This table holds the substitution energy, change in volume per atom, distance to the site's neighbours and maximum gap near the Fermi level of 13 copper-doped crystals, calculated with r2SCAN in VASP 6.6.1.

```
crystal      crystal structure                      defect  substitution energy (eV)  change in volume (%)  mean distance to neighbours (Å)  max. gap near the Fermi level (eV)
ZrHfO4                  I4_1/a  Cu-doped, cell of 24 atoms                      12.0                 -1.04                            1.947                                 3.4
SrTiO3        cubic perovskite  Cu-doped, cell of 35 atoms                      10.2                 -0.19                            1.977                                 1.4
Al2O3                     R-3c  Cu-doped, cell of 40 atoms                       7.3                  0.77                            1.978                                 5.2
MgZn2O3                   P3m1  Cu-doped, cell of 24 atoms                       2.6                 -0.19                            1.987                                 0.8
Cr2CoO4                 spinel  Cu-doped, cell of 28 atoms                       1.4                 -0.14                            1.993                                 1.4
CaMgF4                  I4_1md  Cu-doped, cell of 24 atoms                       7.1                 -4.25                            2.081                                 3.7
ZnHgS2                     R3m  Cu-doped, cell of 28 atoms                       1.8                 -1.09                            2.326                                 0.7
Mg2Zn4Se3S3               P3m1  Cu-doped, cell of 36 atoms                       2.1                 -0.60                            2.362                                 2.1
LiBr                  wurtzite  Cu-doped, cell of 36 atoms                       2.9                 -0.52                            2.467                                 3.4
CdAs2                   I4_122  Cu-doped, cell of 24 atoms                       1.3                 -2.88                            2.492                                 0.6
Ca2Br3Cl                    Pm  Cu-doped, cell of 24 atoms                       6.4                 -3.64                            2.623                                 3.7
CaSe                 rock salt  Cu-doped, cell of 32 atoms                       5.9                 -0.29                            2.844                                 2.4
Li2Mg2BiAs               P-4m2  Cu-doped, cell of 24 atoms                       1.9                 -2.49                            2.973                                 0.5
```

Cu-doped Al2O3 has the largest maximum gap near the Fermi level in the table, 5.2 eV, and Cu-doped Li2Mg2BiAs has the smallest maximum gap near the Fermi level, 0.5 eV. As a rule in this table, a higher substitution energy goes together with a larger maximum gap near the Fermi level. An exception is Cu-doped SrTiO3: its substitution energy is higher than that of Cu-doped LiBr (10.2 eV against 2.9 eV), yet its maximum gap near the Fermi level is smaller (1.4 eV against 3.4 eV). Among the entries, 3 crystals contain zinc. Their mean maximum gap near the Fermi level is 1.2 eV, while the others average 2.6 eV. Neutral defects only. The pure elements are the reservoir for the atoms exchanged.